## Films that contain indium compared by band gap and mean nearest-neighbour distance

The table lists the band gap and mean nearest-neighbour distance of 17 films that contain indium, calculated with PBEsol in the unnamed plane-wave code.

```
crystal	crystal structure	film	band gap (eV)	mean nearest-neighbour distance (Å)
EuIn2Bi2(10-10)	P-3m1	13.9 Å	0.000	3.07
CaGaIn(10-10)	–	8 Å, In at the surface	0.000	2.90
In3Sn(010)	Cm	11.0 Å	0.000	2.84
In3Ag2Au2(001)	–	7 Å, Au at the surface	0.000	2.73
InSe(010)	Pnnm	22.1 Å	0.000	2.68
AlIn2Sb2As(11-20)	P3m1	8.8 Å	0.835	2.64
InCu6Sn(001)	–	10 Å, In at the surface	0.000	2.57
GaIn3As4(010)	Cm	8.5 Å	0.923	2.53
GaInSbAs(11-20)	P3m1	6.4 Å	0.651	2.53
Ga2In3As5(100)	Imm2	8.4 Å	1.000	2.51
AlGa2In2As5(11-20)	R3m	8.3 Å	1.038	2.48
Ga3In2As5(11-20)	R3m	4.1 Å	1.508	2.44
Al2GaInP4(11-20)	R3m	7.9 Å	1.296	2.36
GaInS3(11-20)	R3c	6.4 Å	1.314	2.32
YSc2In2N5(100)	C2/m	18.7 Å	0.000	2.22
GaInO3(0001)	R-3	9.4 Å	1.896	1.98
ScAl2InN4(11-20)	P3m1	6.6 Å	1.530	1.91
```

Where the band gap is larger, the mean nearest-neighbour distance tends to be smaller. Compare GaIn3As4(010) and YSc2In2N5(100): GaIn3As4(010) has the larger band gap (0.923 eV, 0.000 eV), but the larger mean nearest-neighbour distance (2.53 Å, 2.22 Å). Compare Ga3In2As5(11-20) (band gap 1.508 eV, mean nearest-neighbour distance 2.44 Å) with ScAl2InN4(11-20) (band gap 1.530 eV, mean nearest-neighbour distance 1.91 Å): close in band gap, clearly apart in mean nearest-neighbour distance. EuIn2Bi2(10-10) has the largest mean nearest-neighbour distance in the table, 3.07 Å. ScAl2InN4(11-20) has the smallest mean nearest-neighbour distance, 1.91 Å.